### Calculated density and mean nearest-neighbour distance of crystals of space group P-3m1

We consider 10 crystals of space group P-3m1. Their density and mean nearest-neighbour distance, given in the table, are results of PET-MAD-S 1.6+D3(BJ) calculations carried out in UPET. It should be kept in mind that the mean atomic mass follows from the formula alone and is not a computed result.

| crystal | density (g/cm³) | mean nearest-neighbour distance (Å) | mean atomic mass (u) |
|---|---|---|---|
| CdH2O2 | 5.0 | 1.232 | 29.28 |
| NiO2 | 5.0 | 1.857 | 30.23 |
| Al2GaInO6 | 5.5 | 1.908 | 33.45 |
| Pd3P2S8 | 3.6 | 2.107 | 49.05 |
| BaMg2F6 | 4.2 | 2.116 | 33.33 |
| BeSe | 4.0 | 2.218 | 43.99 |
| Al2SeS | 2.9 | 2.378 | 41.25 |
| Ga2SeS | 4.6 | 2.393 | 62.62 |
| In2SeS | 5.1 | 2.583 | 85.17 |
| ZrHfSe4 | 6.4 | 2.676 | 97.60 |

- A general tendency may be observed here: the larger the mean nearest-neighbour distance, the higher, as a rule, the mean atomic mass.
- Consider, as a counterexample, Al2SeS and Pd3P2S8. The mean nearest-neighbour distance is 2.378 Å for Al2SeS and 2.107 Å for Pd3P2S8, whereas the mean atomic mass is 41.25 u and 49.05 u, so the mean atomic mass of Al2SeS is lower despite its larger mean nearest-neighbour distance.
- The largest mean nearest-neighbour distance in the table belongs to ZrHfSe4 (2.676 Å), the smallest to CdH2O2 (1.232 Å).